## Crystals that contain selenium: band gaps

We start from a table of 14 crystals that contain selenium. The columns give the band gaps, which were obtained from PBEsol calculations run in Elk. All crystal structures were first relaxed with r2SCAN, and the calculations were then done on those structures. The mean atomic mass listed here follows from the formula and does not depend on the calculations.

| crystal | structure | mean atomic mass (u) | band gap (eV) |
|---|---|---|---|
| ZrSeO | half-Heusler | 62 | 0.87 |
| AlSe | rock salt | 53 | 0.00 |
| Ga2TeSeS | Cc | 76 | 1.81 |
| Ga3CuAs2Se2 | P-4m2 | 73 | 0.00 |
| BaTiSe3 | cubic perovskite | 84 | 0.00 |
| CdSe | wurtzite | 96 | 0.48 |
| Cd2TeSe | P-4m2 | 108 | 0.34 |
| Mg2TeSe | P3m1 | 64 | 1.69 |
| NaAgSe | P4/mmm | 70 | 0.00 |
| NaCu4Se2S2 | P3m1 | 55 | 0.00 |
| Ga3AuAs2Se2 | P-4m2 | 89 | 0.00 |
| CaSe | rock salt | 60 | 1.97 |
| NaAgSe | P4/nmm | 70 | 0.21 |
| K2SeBr6 | Fm-3m | 71 | 1.54 |

Splitting the table helps here. The 3 crystals that contain tellurium average 1.28 eV in band gap, while the rest average 0.46 eV. There is no obvious tendency linking band gap and mean atomic mass among these crystals.